Table of effective electron mass and formation energy for crystals that contain hafnium

For 10 crystals that contain hafnium, the table gives the effective electron mass and formation energy as calculated with PBE in VASP. Only the formula is needed for the mean atomic mass, so it does not depend on the calculations.

```
crystal      structure  mean atomic mass (u)  electron mass (mₑ)  formation energy (eV/atom)
Hf3Ge3N8            R3                    62                 0.3                     −0.6581
Hf4Ni4SiGe3      P-43m                   100                 0.6                     −0.7589
Ba2Hf2H3N3       P-4m2                    68                 0.4                     −0.9250
Hf2TeSO10       Pmc2_1                    48                 1.0                     −2.0583
HfZn2O4         spinel                    53                 0.3                     −2.1689
HfZnO3              Cm                    58                 0.4                     −2.5127
ZrHfTi6O16          P1                    34                 0.7                     −3.1627
Ba3HfTi2O9        Pmm2                    55                 0.8                     −3.1845
Hf3TiO8           Cmmm                    59                 1.4                     −3.2834
ZrHf2TiO8        P-4m2                    52                 1.3                     −3.3130
```

Splitting the table, the 4 crystals that contain titanium give a mean effective electron mass of 1.1 mₑ and the remaining ones 0.5 mₑ. In most cases, a crystal with a larger effective electron mass has a lower formation energy. Hf4Ni4SiGe3 goes against this tendency. Its effective electron mass is larger than that of HfZn2O4 (0.6 mₑ against 0.3 mₑ), yet its formation energy, −0.7589 eV/atom, is higher than the −2.1689 eV/atom of HfZn2O4.